Table of band gap and effective electron mass for crystals that contain gallium

The table lists the band gap and effective electron mass of 15 crystals that contain gallium, calculated with LAK in VASP. Before these calculations, all structures had been relaxed with r2SCAN. Unlike the other columns, the mean atomic mass comes directly from the formula, not from the calculations.

| crystal | band gap (eV) | mean atomic mass (u) | electron mass (mₑ) |
|---|---|---|---|
| YGaO3 (R-3c) | 5.3 | 41.33 | 0.545 |
| LaYGa2O6 (R32) | 5.0 | 46.33 | 0.533 |
| LaGaO3 (R-3c) | 4.8 | 51.33 | 0.503 |
| Nb2GaInO8 (P2) | 3.8 | 41.53 | 1.706 |
| Al7GaP8 (Pm) | 2.5 | 31.65 | 0.349 |
| AlGa4P5 (R3m) | 2.3 | 46.07 | 0.347 |
| Al2Ga3InN6 (Pm) | 2.3 | 38.50 | 0.225 |
| AlGaCdTe4 (I-4) | 2.0 | 102.79 | 0.566 |
| AlGaIn2P4 (R3m) | 1.7 | 56.28 | 0.180 |
| AlGaIn2N4 (I-4) | 1.7 | 47.80 | 0.172 |
| AlGaIn3P5 (R3m) | 1.6 | 59.60 | 0.172 |
| Al2GaIn5N8 (Cm) | 1.2 | 50.62 | 0.153 |
| AlGaIn2S6 (P-6m2) | 1.2 | 51.87 | 0.201 |
| GaCuSi2O6 (R3) | 0.8 | 28.54 | 0.376 |
| Ga3In3Sb5As (Cm) | 0.3 | 103.11 | 0.025 |

Where the band gap is larger, the effective electron mass is usually larger too. Compare AlGaIn2P4 and GaCuSi2O6: the band gap is 1.7 eV for AlGaIn2P4 and 0.8 eV for GaCuSi2O6, yet the effective electron mass of AlGaIn2P4, 0.180 mₑ, is smaller than that of GaCuSi2O6, 0.376 mₑ. Likewise, LaGaO3 has a larger band gap than AlGaCdTe4, with 4.8 eV against 2.0 eV, and yet the effective electron mass of LaGaO3, at 0.503 mₑ, is smaller than the value of 0.566 mₑ for AlGaCdTe4.